# Minimum direct gap and ionisation energy: calculated values for films that contain zinc

This table gives calculated values of the minimum direct gap and ionisation energy for 13 films that contain zinc, obtained with LDA in VASP 6.6.1. Structural relaxation preceded the calculations and was done with r2SCAN.

```
crystal	crystal structure	film	minimum direct gap (eV)	ionisation energy (eV)
SrZn2N2(11-20)	P-3m1	7.1 Å	0.34	3.73
MgZn2N2(11-20)	P-3m1	9.9 Å	0.46	4.70
ZnCu2GeSe2S2(010)	Pmn2_1	13.2 Å	0.58	5.15
Zn4TeSe2S(100)	I-42m	14.2 Å	0.81	4.97
ZnSnAsP(010)	Cc	8.1 Å	0.91	5.22
ZnHgSe2(11-20)	P3m1	8.3 Å	1.14	5.87
ZnCd2Te2Se(010)	Imm2	4.4 Å	1.40	5.45
Zn2TeS(11-20)	R3m	6.1 Å	1.79	5.74
MgZn2Te3(100)	Imm2	10.9 Å	1.82	5.55
Zn2CdSe3(11-20)	P3m1	4.1 Å	2.10	6.04
Mg2Zn2SeS3(11-20)	P3m1	9.9 Å	2.30	6.03
MgZnO2(110)	P4/mmm	12.7 Å	2.71	4.86
ZnS(110)	zinc blende	3.9 Å	2.75	6.31
```

There is a general tendency for the ionisation energy to be higher where the minimum direct gap is larger. Compare MgZnO2(110) (minimum direct gap 2.71 eV, ionisation energy 4.86 eV) with ZnHgSe2(11-20) (minimum direct gap 1.14 eV, ionisation energy 5.87 eV). The minimum direct gap is larger for MgZnO2(110), but the ionisation energy is lower, contrary to the tendency.